### Crystals of four elements: computed volume per atom and formation energy

We look at 17 crystals of four elements in this table. The volume per atom and formation energy were calculated with vdW-DF-C09, using SIESTA. Mean atomic mass comes straight from the chemical formula, not from the calculations.

| crystal | volume per atom (Å³) | formation energy (eV/atom) | mean atomic mass (u) |
|---|---|---|---|
| Ba2TaAlO6 (Fm-3m) | 12.636 | -3.500 | 57.86 |
| MgZn2CdO4 (Pm) | 13.415 | -1.848 | 41.43 |
| Cu2GeSnO4 (P4mm) | 13.307 | -0.980 | 47.80 |
| AlGaIn2S6 (P-6m2) | 21.163 | -0.880 | 51.87 |
| Al6CuPt3Rh2 (Cmmm) | 13.921 | -0.843 | 84.71 |
| Al6Ni2CuPt3 (Cmmm) | 13.546 | -0.697 | 77.34 |
| ZrHf2SnTe8 (P2/m) | 30.417 | -0.648 | 132.31 |
| CoPtIr2Si4 (Pm) | 13.878 | -0.644 | 93.85 |
| ReMoSe2S2 (P3m1) | 18.485 | -0.600 | 84.04 |
| La2Al4Cu3Ag3 (Amm2) | 18.323 | -0.328 | 75.00 |
| SrLi4Pb3N4 (I-42m) | 17.459 | -0.213 | 66.08 |
| GaIn2As2P (Imm2) | 25.905 | -0.204 | 80.03 |
| ReSnSe2S2 (P3m1) | 21.112 | -0.186 | 87.83 |
| Cs2MnTlH6 (Fm-3m) | 16.497 | -0.165 | 53.12 |
| Ga2InSbAs2 (P3m1) | 27.266 | -0.141 | 87.64 |
| GaIn4Sb2As3 (R3m) | 30.393 | -0.111 | 99.73 |
| GaIn3Sb2As2 (R3m) | 30.683 | -0.108 | 100.94 |

The formation energy spans a range from -3.500 eV/atom for Ba2TaAlO6 to -0.108 eV/atom for GaIn3Sb2As2. In most cases a larger volume per atom goes with a higher formation energy. Compare ZrHf2SnTe8 with Cs2MnTlH6. The volume per atom is 30.417 Å³ for ZrHf2SnTe8 and 16.497 Å³ for Cs2MnTlH6. By the tendency, you would expect the opposite of what we find: the formation energy of ZrHf2SnTe8 is lower, -0.648 eV/atom against -0.165 eV/atom. The 3 crystals that contain oxygen have a mean formation energy of -2.109 eV/atom. For the others the mean is -0.412 eV/atom.